Crystals that contain yttrium compared by entropy at 298 K and maximum zone-centre phonon frequency without LO shift

Here we look at 13 crystals that contain yttrium. For each one, the entropy at 298 K and maximum zone-centre phonon frequency without LO shift were computed with PET-OMAD-S, using UPET 0.3.1, and the results are collected in the table.

```json
[
  {"crystal": "YHg", "structure": "CsCl type", "entropy at 298 K (J/(K·mol of atoms))": 50.17, "max. phonon at Γ, no LO shift (cm⁻¹)": 100.1},
  {"crystal": "YAg", "structure": "CsCl type", "entropy at 298 K (J/(K·mol of atoms))": 45.80, "max. phonon at Γ, no LO shift (cm⁻¹)": 126.2},
  {"crystal": "YTaSe4", "structure": "P2/c", "entropy at 298 K (J/(K·mol of atoms))": 38.81, "max. phonon at Γ, no LO shift (cm⁻¹)": 265.8},
  {"crystal": "YGa", "structure": "Cmcm", "entropy at 298 K (J/(K·mol of atoms))": 38.52, "max. phonon at Γ, no LO shift (cm⁻¹)": 206.8},
  {"crystal": "YGe", "structure": "Cmcm", "entropy at 298 K (J/(K·mol of atoms))": 35.14, "max. phonon at Γ, no LO shift (cm⁻¹)": 207.3},
  {"crystal": "YTaS4", "structure": "P2/c", "entropy at 298 K (J/(K·mol of atoms))": 30.24, "max. phonon at Γ, no LO shift (cm⁻¹)": 427.6},
  {"crystal": "YS", "structure": "rock salt", "entropy at 298 K (J/(K·mol of atoms))": 29.30, "max. phonon at Γ, no LO shift (cm⁻¹)": 294.8},
  {"crystal": "YP", "structure": "rock salt", "entropy at 298 K (J/(K·mol of atoms))": 28.21, "max. phonon at Γ, no LO shift (cm⁻¹)": 247.0},
  {"crystal": "YNi2Si2", "structure": "I4/mmm", "entropy at 298 K (J/(K·mol of atoms))": 26.85, "max. phonon at Γ, no LO shift (cm⁻¹)": 381.5},
  {"crystal": "NaYO2", "structure": "R-3m", "entropy at 298 K (J/(K·mol of atoms))": 22.90, "max. phonon at Γ, no LO shift (cm⁻¹)": 463.8},
  {"crystal": "YN", "structure": "rock salt", "entropy at 298 K (J/(K·mol of atoms))": 21.50, "max. phonon at Γ, no LO shift (cm⁻¹)": 235.4},
  {"crystal": "YSc2N3", "structure": "I4/mmm", "entropy at 298 K (J/(K·mol of atoms))": 18.38, "max. phonon at Γ, no LO shift (cm⁻¹)": 601.8},
  {"crystal": "YB2C2", "structure": "P4/mbm", "entropy at 298 K (J/(K·mol of atoms))": 12.10, "max. phonon at Γ, no LO shift (cm⁻¹)": 1340.1}
]
```

There is a tendency here, though not a strict law. A higher maximum zone-centre phonon frequency without LO shift generally goes with a lower entropy at 298 K. YTaS4 and YN run against this tendency. YTaS4 has the higher maximum zone-centre phonon frequency without LO shift of the two (427.6 cm⁻¹ and 235.4 cm⁻¹), while its entropy at 298 K is higher (30.24 J/(K·mol of atoms) and 21.50 J/(K·mol of atoms)). Of all the crystals listed, YB2C2 has the highest maximum zone-centre phonon frequency without LO shift and YHg the lowest maximum zone-centre phonon frequency without LO shift, with 1340.1 cm⁻¹ and 100.1 cm⁻¹.